### Overview of minimum direct gap, elastic constant C13, elastic constant C11 and elastic constant C12 in crystals of three elements

For 8 crystals of three elements, we calculated the minimum direct gap, elastic constant C13, elastic constant C11 and elastic constant C12 with BEEF-vdW in VASP, and the results are collected below.

| crystal | minimum direct gap (eV) | C13 (GPa) | C11 (GPa) | C12 (GPa) |
|---|---|---|---|---|
| NaBeBi (P6_3/mmc) | 0.703 | 5.88 | 101.1 | 26 |
| ScAuTe2 (R-3m) | 0.767 | 31.21 | 41.2 | 18 |
| Sb2SeO2 (I4/mmm) | 1.153 | 36.47 | 152.8 | 75 |
| LiGaS2 (I-42d) | 2.997 | 37.36 | 65.2 | 28 |
| Sr2PbO4 (I4/mmm) | 1.513 | 58.51 | 160.2 | 31 |
| HfSiS4 (I4_1/amd) | 1.931 | 59.65 | 138.9 | 29 |
| Sr2SiO4 (I4/mmm) | 4.654 | 78.88 | 194.7 | 82 |
| ScAuO2 (R-3m) | 2.232 | 93.13 | 191.5 | 64 |

The elastic constant C13 and the minimum direct gap go roughly together in this table, in that a higher elastic constant C13 usually comes with a larger minimum direct gap. This does not hold for HfSiS4 and LiGaS2. The elastic constant C13 of HfSiS4 is higher (59.65 GPa against 37.36 GPa), but its minimum direct gap of 1.931 eV is smaller than the 2.997 eV of LiGaS2. Taking only the 4 crystals that contain oxygen, the mean elastic constant C13 is 66.75 GPa. For the others it is 33.52 GPa.